### Crystals of space group P-3m1 and their Young's modulus and mean nearest-neighbour distance

For 11 crystals of space group P-3m1, the table gives Young's modulus and mean nearest-neighbour distance. The values come from PET-OMat-S calculations run in UPET 0.3.1.

| crystal | Young's modulus (GPa) | mean nearest-neighbour distance (Å) |
|---|---|---|
| Ba3Mn4PbO12 | 162 | 2.124 |
| HfTiVN3 | 344 | 2.144 |
| HfRuN2 | 221 | 2.235 |
| LuSc2N3 | 341 | 2.291 |
| Mn2CoNiSi2 | 206 | 2.363 |
| ZnNiGe2 | 84 | 2.446 |
| Co6Cu | 213 | 2.455 |
| Al2Co | 134 | 2.459 |
| AlFe2Sn | 168 | 2.517 |
| Ba2SrSi6 | 87 | 2.719 |
| Ag2Au3Pd4Sn3 | 34 | 2.798 |

Of all entries, HfTiVN3 has the highest Young's modulus (344 GPa) and Ag2Au3Pd4Sn3 the lowest (34 GPa). On the whole, Young's modulus runs against mean nearest-neighbour distance: where the mean nearest-neighbour distance is larger, the Young's modulus tends to be lower. LuSc2N3 and Ba3Mn4PbO12 go against this: LuSc2N3 has the larger mean nearest-neighbour distance of the two (2.291 Å against 2.124 Å), yet its Young's modulus is higher, 341 GPa against 162 GPa. AlFe2Sn and ZnNiGe2 are another exception. AlFe2Sn has the larger mean nearest-neighbour distance (2.517 Å against 2.446 Å), yet its Young's modulus is higher, at 168 GPa compared with 84 GPa.